The table below lists the basal-plane Drude plasma energy and basal-plane product of resistivity and mean free path of 9 crystals that contain vanadium, all calculated with PBE+D3(BJ) in VASP 6.6.1.

| crystal | structure | basal-plane Drude plasma energy (eV) | basal-plane product of resistivity and mean free path (×10⁻¹⁶ Ω m²) |
|---|---|---|---|
| VWSeS3 | P3m1 | 1.86 | 34.69 |
| VSe2 | P6_3/mmc | 1.97 | 37.62 |
| VSe2 | R3m | 2.26 | 25.72 |
| VS2 | P6_3/mmc | 2.49 | 17.62 |
| VS2 | R3m | 2.55 | 18.00 |
| V2TeSe3 | P3m1 | 3.48 | 15.13 |
| VTe2 | CdI2 type | 3.49 | 16.55 |
| VSe2 | R-3m | 3.98 | 11.95 |
| VS2 | CdI2 type | 4.42 | 9.89 |

As a rule, the basal-plane product of resistivity and mean free path falls as the basal-plane Drude plasma energy rises in this table. The tendency has exceptions, among them VSe2 (P6_3/mmc) and VWSeS3. Although the basal-plane Drude plasma energy of VSe2 (P6_3/mmc) is higher, at 1.97 eV against 1.86 eV, its basal-plane product of resistivity and mean free path is larger: 37.62 ×10⁻¹⁶ Ω m² against 34.69 ×10⁻¹⁶ Ω m². VS2 (CdI2 type) tops the list for basal-plane Drude plasma energy with 4.42 eV, while VWSeS3 comes last with 1.86 eV.